This table gives calculated maximum shift of a host atom, outward shift of the neighbours and defect formation energy for 10 point defects in crystals that contain silicon. All values come from PBEsol calculations that we run in GPAW.

<table>
<tr><th>crystal</th><th>crystal structure</th><th>defect</th><th>max. shift of a host atom (Å)</th><th>mean outward shift of neighbours (Å)</th><th>defect formation energy (eV)</th></tr>
<tr><td>Mn2MoSi</td><td>Heusler</td><td>Si vacancy, cell of 31 atoms</td><td>0.03</td><td>-0.028</td><td>4.4</td></tr>
<tr><td>SiGe3</td><td>P3m1</td><td>Si-on-Ge antisite (site 3 of 9), cell of 36 atoms</td><td>0.04</td><td>-0.041</td><td>-0.1</td></tr>
<tr><td>YNbBe2Si2</td><td>P-3m1</td><td>Be-on-Si antisite, +2% biaxial strain in the (0001) plane, cell of 24 atoms</td><td>0.07</td><td>-0.055</td><td>1.3</td></tr>
<tr><td>Si3Ge2C5</td><td>R3m</td><td>Si vacancy (site 1 of 3), cell of 39 atoms</td><td>0.18</td><td>0.172</td><td>5.9</td></tr>
<tr><td>Li15Si4</td><td>I-43d</td><td>Si vacancy, cell of 37 atoms</td><td>0.20</td><td>0.110</td><td>-0.1</td></tr>
<tr><td>Ba3Al2Si2</td><td>Immm</td><td>Al vacancy, cell of 34 atoms</td><td>0.25</td><td>0.218</td><td>1.5</td></tr>
<tr><td>SiGe</td><td>P3m1</td><td>Ge vacancy (site 2 of 4), cell of 31 atoms</td><td>0.28</td><td>-0.275</td><td>3.0</td></tr>
<tr><td>Si5Sn3</td><td>Amm2</td><td>Si vacancy (site 1 of 4), cell of 31 atoms</td><td>0.55</td><td>-0.350</td><td>1.6</td></tr>
<tr><td>NaSi2</td><td>P4_132</td><td>Na-on-Si antisite, cell of 24 atoms</td><td>0.71</td><td>0.437</td><td>1.3</td></tr>
<tr><td>Si5Ge3</td><td>Cm</td><td>Ge vacancy (site 1 of 3), cell of 31 atoms</td><td>2.29</td><td>-0.633</td><td>3.0</td></tr>
</table>

We find no clear connection between the defect formation energy and the outward shift of the neighbours of these crystals. The defects are neutral, and their energies are for atoms exchanged with the pure elements.